In the table below, 10 crystals of space group P-3m1 that contain antimony are listed together with their density and volume per atom, which were calculated with PBE using VASP. Unlike the other columns, the mean atomic mass was not calculated but derived from the formula.

\begin{tabular}{lrrr}
\hline
crystal & density (g/cm³) & mean atomic mass (u) & volume per atom (Å³) \\
\hline
Ge2Sb2Te5 & 6.012 & 114 & 31.51 \\
Sn3Sb2 & 6.326 & 120 & 31.48 \\
SbH & 3.283 & 61 & 31.05 \\
SiSb & 4.261 & 75 & 29.20 \\
Sb3Se2 & 5.998 & 105 & 28.97 \\
CaZn2Sb2 & 5.258 & 83 & 26.17 \\
MgSbP & 3.906 & 59 & 25.09 \\
Nb2Sb3 & 7.758 & 110 & 23.59 \\
Si3Sb2 & 4.638 & 66 & 23.47 \\
Au3SbS3 & 9.745 & 116 & 19.69 \\
\hline
\end{tabular}

The lowest density is obtained for SbH, with 3.283 g/cm³, and the highest for Au3SbS3, with 9.745 g/cm³. For most entries, a higher mean atomic mass is accompanied by a higher density. An exception is found in Ge2Sb2Te5 and Nb2Sb3: Ge2Sb2Te5 has the higher mean atomic mass of the two (114 u against 110 u), yet its density is lower than that of Nb2Sb3 (6.012 g/cm³ against 7.758 g/cm³). Ge2Sb2Te5 is the less dense of the two although its atoms are heavier. This is explained by the larger volume per atom of Ge2Sb2Te5, 31.51 Å³ against 23.59 Å³ for Nb2Sb3. Since density is the mean atomic mass divided by the volume per atom, the larger volume outweighs the larger mass. A similar mean atomic mass does not imply a similar density: Ge2Sb2Te5 and Au3SbS3, at 114 u and 116 u, have a density of 6.012 g/cm³ and 9.745 g/cm³ respectively.